Computed band gaps of some crystals that contain indium

Here we compare 15 crystals that contain indium by their band gaps. The values are not measured but calculated, with B3PW91 in VASP. The geometries were not relaxed with the method used here but beforehand with r2SCAN. The mean atomic mass follows from the formula of each crystal and is not among the calculated results.

```
crystal,structure,mean atomic mass (u),band gap (eV)
AlIn4Sb5,I-4m2,109.5,0.685
ZnInNO,Pmc2_1,52.6,1.633
GaIn5N6,P3m1,60.7,1.192
LiInO2,I4_1/amd,38.4,3.651
InN,wurtzite,64.4,0.931
In3As2N,Cmc2_1,84.7,0.589
AlIn4P5,I-4m2,64.1,2.115
GaIn5As6,P3m1,91.1,0.618
In2AsP,I-42d,83.9,1.097
GaIn5Sb6,P3m1,114.5,0.372
InAs,wurtzite,94.9,0.571
In2CuAsSe2,I-4m2,87.7,0.594
In2CuAsTe2,I-4m2,103.9,0.766
AlIn4As5,I-4m2,86.1,0.965
GaIn5P6,P3m1,69.1,1.616
```

There is a tendency for mean atomic mass and band gap to run in opposite directions: a higher mean atomic mass generally comes with a smaller band gap. An exception is In2CuAsTe2: its mean atomic mass is higher than that of In3As2N (103.9 u against 84.7 u), yet its band gap is larger (0.766 eV against 0.589 eV). AlIn4Sb5 and InAs also run against the tendency. Although the mean atomic mass of AlIn4Sb5 is higher (109.5 u, compared with 94.9 u for InAs), its band gap is larger, at 0.685 eV as opposed to 0.571 eV. Looking down the column for band gap, we find the largest value for LiInO2 (3.651 eV) and the smallest for GaIn5Sb6 (0.372 eV). If we separate the 7 crystals that contain arsenic from the rest, we find a mean band gap of 0.743 eV for them and of 1.524 eV for the others. In the series AlIn4P5 2.115 eV, AlIn4As5 0.965 eV, AlIn4Sb5 0.685 eV, only one element changes, moving down its group, and the band gap falls at each step. Calculations of this kind do not show whether all of these crystals can actually be made, and some of them exist only on paper.